The table below lists the formation energy and effective hole mass of 7 crystals that contain silicon, calculated with PBEsol in SIESTA.

| crystal | formation energy (eV/atom) | hole mass (mₑ) |
|---|---|---|
| HfSiCO6 (P1) | -2.418 | 2.598 |
| SiGeSn2O8 (C2/m) | -1.832 | 1.702 |
| Al3Si6N11 (P4bm) | -1.016 | 1.219 |
| Mg2SiSnN4 (Ama2) | -0.893 | 1.114 |
| CdCu2SiSe4 (I-4) | -0.277 | 0.193 |
| SiGe3Sn2N8 (Cm) | -0.259 | 0.836 |
| Si5Sn3 (P-43m) | 0.134 | 0.148 |

No crystal in the table exceeds the formation energy of Si5Sn3, which is 0.134 eV/atom, and none falls below that of HfSiCO6, which is -2.418 eV/atom. There is a general tendency for the formation energy to be lower in crystals with a larger effective hole mass. One departure from the trend concerns SiGe3Sn2N8 and CdCu2SiSe4. With an effective hole mass of 0.836 mₑ, SiGe3Sn2N8 lies above CdCu2SiSe4 at 0.193 mₑ, but its formation energy, -0.259 eV/atom, is higher than that of CdCu2SiSe4, -0.277 eV/atom.